### Table of electron affinity and band gap for films that contain antimony

The following table holds calculated values. It gives the electron affinity and band gap for 12 films that contain antimony. The calculations used PBE in Quantum ESPRESSO.

```
crystal              crystal structure                    film  electron affinity (eV)  band gap (eV)
Ga5SbAs4(11-20)                    R3m                   6.2 Å                    4.60            0.3
Sb2Te2S(010)                      C2/m                   6.2 Å                    4.50            0.3
BiSb(010)                       P2_1/m                   6.7 Å                    4.28            0.2
Ga2In2SbAsN2(11-20)                  –  7 Å, Sb at the surface                    4.25            0.2
CuSbS2(010)                       Pnma                   5.7 Å                    4.13            0.8
In3SbAs2(100)                     Imm2                   8.9 Å                    4.03            0.7
Al2In2SbP3(11-20)                    –  8 Å, Sb at the surface                    3.78            1.4
Ga2SbP(11-20)                     P3m1                   4.1 Å                    3.77            1.6
Ga4SbAsP2(100)                       –  8 Å, Sb at the surface                    3.76            1.4
Ga5SbP4(100)                      Imm2                   4.0 Å                    3.70            1.7
Al2Ga2SbAs3(11-20)                 R3m                   4.2 Å                    3.66            1.6
Na3Sb(0001)                   P6_3/mmc                  14.3 Å                    2.32            0.5
```

Ga5SbAs4(11-20) has the largest electron affinity in the table, at 4.60 eV. Na3Sb(0001) has the smallest, at 2.32 eV. In most cases, the crystal with the larger electron affinity has the smaller band gap. Ga2SbP(11-20) and Na3Sb(0001) go against this tendency. The electron affinity of Ga2SbP(11-20) is larger, at 3.77 eV against 2.32 eV. Yet its band gap is larger, at 1.6 eV against 0.5 eV.